For 8 crystals of space group Cm, the density, formation energy and effective electron mass given here come from PBE calculations run in Quantum ESPRESSO 7.5.

| crystal | density (g/cm³) | formation energy (eV/atom) | electron mass (mₑ) |
|---|---|---|---|
| NaLi2C3N3O3 | 1.78 | -1.01 | 0.7 |
| Mg3BeO4 | 2.80 | -2.55 | 0.4 |
| Al6PN5 | 3.01 | -1.08 | 0.3 |
| Al4GaInN6 | 4.47 | -0.94 | 0.2 |
| Sc3Zn2GaO8 | 4.55 | -2.58 | 0.4 |
| Zn2CdSe2S | 4.95 | -0.69 | 0.1 |
| Zn3TeSeS | 4.98 | -0.63 | 0.1 |
| In2GeSnO7 | 5.64 | -1.55 | 0.2 |

Zn3TeSeS has the highest formation energy in the table (-0.63 eV/atom), and Sc3Zn2GaO8 has the lowest formation energy (-2.58 eV/atom). Crystals with a higher formation energy mostly have a smaller effective electron mass, though not without exception.

The tendency does not hold for NaLi2C3N3O3 and In2GeSnO7. With a higher formation energy (-1.01 eV/atom against -1.55 eV/atom), NaLi2C3N3O3 still has a larger effective electron mass (0.7 mₑ against 0.2 mₑ). For the 4 crystals that contain oxygen, the mean formation energy comes to -1.92 eV/atom, while the other crystals give -0.83 eV/atom.